The densities of states near the Fermi level of selected crystals that contain lead, as calculated

What follows is a table of densities of states near the Fermi level for 7 crystals that contain lead, computed with CP2K 2026.2 at the PBE level. Structural relaxation was done in a separate, earlier step with PBEsol, and the values here were computed on the resulting structures. The mean atomic mass is included for reference and comes from the formula, not from the calculations.

| crystal | structure | DOS within 0.2 eV of the Fermi level (states/eV per atom) | mean atomic mass (u) |
|---|---|---|---|
| TiPbTeO2 | Pmm2 | 0.11 | 83 |
| Ge5Pb4C | R3m | 0.24 | 120 |
| NbSnPb2O6 | Pmm2 | 0.25 | 72 |
| TaSnPb2O6 | P4/mmm | 0.28 | 81 |
| LaTi2PbO6 | R32 | 0.29 | 54 |
| ZrCo2PbO6 | P4/mmm | 0.36 | 51 |
| TiRuPb2O6 | P4/mmm | 0.39 | 66 |

The density of states near the Fermi level is highest for TiRuPb2O6, with 0.39 states/eV per atom, and lowest for TiPbTeO2, with 0.11 states/eV per atom. As a rule, though not without exceptions, the crystals whose mean atomic mass is higher are those whose density of states near the Fermi level is lower. Set against TiPbTeO2, Ge5Pb4C breaks the pattern: with 120 u its mean atomic mass is higher than the 83 u of TiPbTeO2, but with 0.24 states/eV per atom its density of states near the Fermi level is higher than the 0.11 states/eV per atom of TiPbTeO2.